### Calculated density, band gap and mean nearest-neighbour distance of crystals that contain oxygen

This section collects density, band gap and mean nearest-neighbour distance for 11 crystals that contain oxygen. All values are my own PBE results from the unnamed code.

```
crystal         structure  density (g/cm³)  band gap (eV)  mean nearest-neighbour distance (Å)
AlHO2              Pmn2_1              3.4            5.6                                1.370
BaSnP2O8             C2/m              4.2            3.7                                1.692
Li2SiO3            Cmc2_1              2.5            5.2                                1.736
SiO2             fluorite              4.2            1.8                                1.984
Ca2Ga2O5             Ima2              4.4            2.2                                1.992
NaLi3Nb2Sb2O12         R3              5.0            2.6                                2.003
MgCd2GeO4            P3m1              5.3            0.0                                2.054
MgZn3O4              R-3m              5.9            1.4                                2.149
Ca2TaTlO6          P4/mmm              6.4            0.0                                2.166
Zr3NbO8            I4/mmm              6.2            0.0                                2.191
Sr2NbSbO6          P4/mmm              5.5            0.0                                2.221
```

I see a general tendency for density and mean nearest-neighbour distance to increase together. Ca2TaTlO6 and Sr2NbSbO6 go against this: Ca2TaTlO6 has the higher density of the two (6.4 g/cm³ against 5.5 g/cm³), yet its mean nearest-neighbour distance is smaller (2.166 Å against 2.221 Å).

These results say nothing about whether each crystal can actually be made. Some of them exist only on paper.